Computed longitudinal speed of sound, shear modulus and band gap for crystals of space group Cm

Calculated with r2SCAN in the unnamed plane-wave code, the longitudinal speed of sound, shear modulus and band gap of 7 crystals of space group Cm are collected in the table below.

```
crystal	longitudinal speed of sound (km/s)	shear modulus (GPa)	band gap (eV)
VMoSiGe3	6.8	139.3	0.0
Si7Ge3SnC5	7.4	78.9	0.0
Si10GeC	8.6	73.4	0.2
Sc2SiGeO7	8.0	65.7	5.0
Si6GeSn	6.9	59.2	0.6
ZrHf2SnO8	6.0	46.8	4.5
AlInP2	6.1	42.1	1.9
```

Taken over the whole table, a smaller band gap is mostly found together with a higher shear modulus. An exception is Sc2SiGeO7 against AlInP2: Sc2SiGeO7 has the higher shear modulus of the two (65.7 GPa against 42.1 GPa), yet its band gap of 5.0 eV is larger than that of AlInP2 (1.9 eV).